## Shear modulus and longitudinal speed of sound across a set of crystals that contain nitrogen

Using PET-OMat-S calculations run in UPET, the shear modulus and longitudinal speed of sound were determined for 8 crystals that contain nitrogen. The results are shown below. Of the quantities in the table, the mean atomic mass is the one that follows from the formula rather than from a calculation.

<table>
<tr><th>crystal</th><th>structure</th><th>shear modulus (GPa)</th><th>mean atomic mass (u)</th><th>longitudinal speed of sound (km/s)</th></tr>
<tr><td>Sr4In2PN</td><td>Amm2</td><td>14</td><td>78.14</td><td>3.3</td></tr>
<tr><td>Ta2SeSN2</td><td>P4mm</td><td>75</td><td>83.49</td><td>5.3</td></tr>
<tr><td>YInN2</td><td>C2/m</td><td>89</td><td>57.94</td><td>6.2</td></tr>
<tr><td>TaNb5C2N4</td><td>Cm</td><td>153</td><td>60.46</td><td>7.6</td></tr>
<tr><td>Y3Sc2AlN6</td><td>P2/m</td><td>107</td><td>38.97</td><td>7.8</td></tr>
<tr><td>Al2PN</td><td>R-3m</td><td>54</td><td>24.74</td><td>8.0</td></tr>
<tr><td>CaMg2N2</td><td>P-3m1</td><td>72</td><td>23.34</td><td>8.2</td></tr>
<tr><td>ZrTi2CN2</td><td>P3m1</td><td>156</td><td>37.83</td><td>8.8</td></tr>
</table>

In these crystals, a higher mean atomic mass generally goes along with a lower longitudinal speed of sound. A counterexample is provided by Ta2SeSN2, whose mean atomic mass of 83.49 u is higher than the 78.14 u of Sr4In2PN, while its longitudinal speed of sound of 5.3 km/s is higher than that of Sr4In2PN, which is 3.3 km/s.